### Table of maximum zone-centre phonon frequency without LO shift and volume per atom for crystals of four elements

The table below holds maximum zone-centre phonon frequency without LO shift and volume per atom for 8 crystals of four elements. All values were calculated with PBEsol using Quantum ESPRESSO.

```
crystal,structure,"max. phonon at Γ, no LO shift (cm⁻¹)",volume per atom (Å³)
YAl2GaO6,R32,772.20,9.706
ZnCdHg2Te4,P-42m,168.88,32.842
TaNbRuW,F-43m,246.81,15.811
AlGaAsP,Pmc2_1,430.99,21.483
Ba2ZrTiO6,P4/mmm,741.42,13.604
LiZnPS4,I-4,545.10,20.751
CaLaAlO4,I4mm,728.56,11.959
SrTi2SnO6,P4mm,802.24,12.037
```

SrTi2SnO6 has the highest maximum zone-centre phonon frequency without LO shift in the table, 802.24 cm⁻¹. ZnCdHg2Te4 has the lowest, 168.88 cm⁻¹. In most rows a larger volume per atom goes with a lower maximum zone-centre phonon frequency without LO shift. Exception: AlGaAsP has the larger volume per atom (21.483 Å³ vs 15.811 Å³ for TaNbRuW), but its maximum zone-centre phonon frequency without LO shift is higher (430.99 cm⁻¹ vs 246.81 cm⁻¹). Crystals that contain oxygen: 4, mean maximum zone-centre phonon frequency without LO shift 761.11 cm⁻¹. All others: mean 347.94 cm⁻¹.